The table below lists substitution energy and distance to the site's neighbours for 9 point defects in crystals that contain indium, calculated with PBEsol in SIESTA.

| crystal | crystal structure | defect | substitution energy (eV) | mean distance to neighbours (Å) |
|---|---|---|---|---|
| In2Pt | antifluorite | Mn-doped, cell of 24 atoms | 2.34 | 2.748 |
| GaIn2As2P | P3m1 | Ge-doped, cell of 24 atoms | 1.09 | 2.535 |
| ScInCu2O4 | P2/m | Si-doped, cell of 32 atoms | −1.67 | 1.830 |
| AlInSbP | Pmm2 | Si-doped, cell of 32 atoms | 1.35 | 2.514 |
| Sc3In2N5 | C2/m | Ti-doped, cell of 30 atoms | 1.43 | 2.168 |
| InAs | zinc blende | Sr-doped, cell of 32 atoms | −0.04 | 2.933 |
| LiInO | Cmmm | Pb-doped, −0.8% biaxial strain in the (110) plane, cell of 24 atoms | 0.46 | 2.290 |
| Li4La2InTl | R-3m | Si-doped, cell of 32 atoms | −0.06 | 2.994 |
| MgIn2S4 | I4_1/amd | Si-doped, cell of 28 atoms | 1.06 | 2.416 |

Knowing substitution energy gives no clear indication of distance to the site's neighbours for these crystals. The largest distance to the site's neighbours in the table belongs to Si-doped Li4La2InTl at 2.994 Å, the smallest to Si-doped ScInCu2O4 at 1.830 Å. All defects are neutral, and the energies refer to exchange of atoms with the pure elements.